We calculated the distance to the site's neighbours and change in volume per atom of 13 phosphorus-doped crystals with PBEsol, using the unnamed code, and the results are listed below.

\begin{tabular}{lrrrr}
\hline
crystal & crystal structure & defect & mean distance to neighbours (Å) & change in volume (\%) \\
\hline
LuScSi2O7 & C2 & P-doped, cell of 33 atoms & 2.172 & 3.3 \\
TiZnO3 & R3c & P-doped, cell of 40 atoms & 2.338 & 4.1 \\
MgZn6CdO8 & Cm & P-doped, cell of 32 atoms & 2.350 & 3.1 \\
Cu2ZnSnS4 & Pmn2\_1 & P-doped, cell of 32 atoms & 2.296 & 0.1 \\
Ga6In2Sb3As5 & P3m1 & P-doped, cell of 48 atoms & 2.433 & -0.4 \\
Cd4TeSe2S & Pm & P-doped, cell of 32 atoms & 2.493 & -2.2 \\
CdHgSeS & Pmm2 & P-doped, cell of 32 atoms & 2.464 & -0.3 \\
SiSn & wurtzite & P-doped, cell of 36 atoms & 2.618 & 0.2 \\
TiSnSe & P3m1 & P-doped, cell of 27 atoms & 2.426 & -1.1 \\
In2O3 & R-3c & P-doped, cell of 30 atoms & 2.554 & 4.7 \\
Ga2Ag2Te3S & C2 & P-doped, cell of 32 atoms & 2.381 & -2.5 \\
TaBiO4 & P-1 & P-doped, cell of 24 atoms & 2.511 & 5.2 \\
BaO & NiAs type & P-doped, cell of 48 atoms & 2.992 & 2.8 \\
\hline
\end{tabular}

Knowing the change in volume per atom of one of these crystals tells you little about its distance to the site's neighbours. Averaged over the 6 crystals that contain oxygen, the change in volume per atom is 3.9 %, compared with -0.9 % for the rest. The largest change in volume per atom in the table belongs to P-doped TaBiO4 (5.2 %). The smallest change in volume per atom belongs to P-doped Ga2Ag2Te3S (-2.5 %).